The data set covers 10 films with (110) faces. Their work function and surface energy are computed values, from PBEsol calculations run in VASP 6.6.1.

```
crystal,crystal structure,film,work function (eV),surface energy (J/m²)
Co4Rh(110),I4/m,11.9 Å,4.386,2.91
TiNi4Mo(110),C2/m,10.1 Å,4.575,2.87
NbP(110),I4_1md,12.9 Å,3.974,2.51
WMoSi4(110),P4/mmm,6.8 Å,4.346,2.48
AlIr(110),CsCl type,4.2 Å,5.088,2.43
Cu(110),fcc,3.8 Å,4.539,1.90
Zn2PdPt(110),Cmcm,10.4 Å,4.835,1.81
ScBi(110),rock salt,12.6 Å,4.074,1.03
AuSn3(110),P4/mmm,8.4 Å,4.362,0.53
RhPb(110),CsCl type,7.0 Å,4.247,0.49
```

There is no discernible trend connecting surface energy with work function in this set. At 2.91 J/m², the surface energy of Co4Rh(110) is the highest in the table, whereas that of RhPb(110), at 0.49 J/m², is the lowest.